Calculated effective hole mass and minimum direct gap of crystals of space group R3m

This table gives calculated effective hole mass and minimum direct gap for 12 crystals of space group R3m. The method is AM05, and the program is SIESTA 5.4.2. The structures used here come from an earlier relaxation with PBEsol.

| crystal | hole mass (mₑ) | minimum direct gap (eV) |
|---|---|---|
| AlGa6As4P3 | 0.176 | 1.05 |
| SiGe | 0.178 | 0.74 |
| SiC | 0.621 | 3.04 |
| Zn5Te2Se2S | 0.258 | 0.62 |
| VAlC2 | 1.256 | 1.46 |
| VGaC2 | 0.842 | 1.39 |
| VInC2 | 0.810 | 1.21 |
| Si9Ge5 | 0.165 | 0.97 |
| ZrTiPb2O6 | 0.622 | 2.74 |
| SiSn | 0.106 | 0.42 |
| YSc3InN5 | 0.399 | 1.21 |
| YSc4In2N7 | 0.402 | 1.30 |

There is a tendency for the effective hole mass to be larger in crystals whose minimum direct gap is larger. The tendency does not hold for SiC and VGaC2. The minimum direct gap of SiC is larger (3.04 eV against 1.39 eV), but its effective hole mass is smaller (0.621 mₑ against 0.842 mₑ). The 3 crystals that contain vanadium have a mean effective hole mass of 0.969 mₑ, the others one of 0.325 mₑ.